This page collects calculated band gaps for 9 crystals that contain antimony. The calculations used GLLB-SC in GPAW. The geometries come from an earlier relaxation with rVV10. The column for mean atomic mass comes from the formula alone.

| crystal | structure | band gap (eV) | mean atomic mass (u) |
|---|---|---|---|
| BSbN2 | C2/m | 0.475 | 40.1 |
| ScGe2SbS5 | P3m1 | 1.358 | 52.5 |
| SnBiSbS4 | R3m | 1.077 | 82.5 |
| In3GeSbSe7 | P3m1 | 0.531 | 91.0 |
| ScGe2SbTe5 | P3m1 | 0.756 | 105.6 |
| GeBi2Sb2Se7 | P3m1 | 0.516 | 107.2 |
| GeSb4Te7 | P-3m1 | 0.388 | 121.1 |
| GeBiSbTe4 | R3m | 0.602 | 130.5 |
| GeBi3SbTe7 | P3m1 | 0.731 | 142.9 |

The table shows no clear link between band gap and mean atomic mass. ScGe2SbS5 has the largest band gap here (1.358 eV). GeSb4Te7 has the smallest (0.388 eV).